**Point defects in crystals that contain niobium compared by distance to the site's neighbours and density of states near the Fermi level**

For 11 point defects in crystals that contain niobium, the distance to the site's neighbours and density of states near the Fermi level were calculated in the unnamed plane-wave code at the r2SCAN level and are listed below.

<table>
<tr><th>crystal</th><th>crystal structure</th><th>defect</th><th>mean distance to neighbours (Å)</th><th>DOS within 0.4 eV of the Fermi level (states/eV per atom)</th></tr>
<tr><td>Nb3Sn</td><td>Pm-3n</td><td>Mo-doped, cell of 32 atoms</td><td>3.056</td><td>1.1</td></tr>
<tr><td>Ti5Nb</td><td>P6/mmm</td><td>Hf-doped, cell of 36 atoms</td><td>3.029</td><td>1.1</td></tr>
<tr><td>Nb3Si</td><td>Pm-3n</td><td>Ta-doped, cell of 32 atoms</td><td>2.957</td><td>1.0</td></tr>
<tr><td>Ta6NbCu2Ru5</td><td>Pm</td><td>Au-doped, cell of 28 atoms</td><td>2.896</td><td>0.6</td></tr>
<tr><td>Nb</td><td>bcc</td><td>6.25% As</td><td>2.860</td><td>1.1</td></tr>
<tr><td>HfTaNb2S8</td><td>–</td><td>Se-doped, sheet, cell of 36 atoms</td><td>2.604</td><td>0.4</td></tr>
<tr><td>TaNbCN</td><td>Pmm2</td><td>Ge-doped, cell of 32 atoms</td><td>2.434</td><td>0.5</td></tr>
<tr><td>Nb2Cr2CN</td><td>P4mm</td><td>Cl-doped, cell of 24 atoms</td><td>2.377</td><td>0.5</td></tr>
<tr><td>NbC</td><td>rock salt</td><td>N-doped, cell of 54 atoms</td><td>2.295</td><td>0.4</td></tr>
<tr><td>Hf2Ti2NbN5</td><td>R3m</td><td>W-doped, cell of 40 atoms</td><td>2.221</td><td>0.4</td></tr>
<tr><td>TiTaNb2C4</td><td>P4mm</td><td>V-doped, cell of 32 atoms</td><td>2.179</td><td>0.3</td></tr>
</table>

Crystals with a larger distance to the site's neighbours mostly have a higher density of states near the Fermi level as well, though not in every case. One exception: Ta-doped Nb3Si has the larger distance to the site's neighbours (2.957 Å against 2.860 Å for Nb with 6.25% As), yet its density of states near the Fermi level (1.0 states/eV per atom) is lower than that of Nb with 6.25% As (1.1 states/eV per atom). Of the crystals in the table, 4 contain carbon. Their mean distance to the site's neighbours is 2.321 Å, compared with 2.803 Å for the remainder.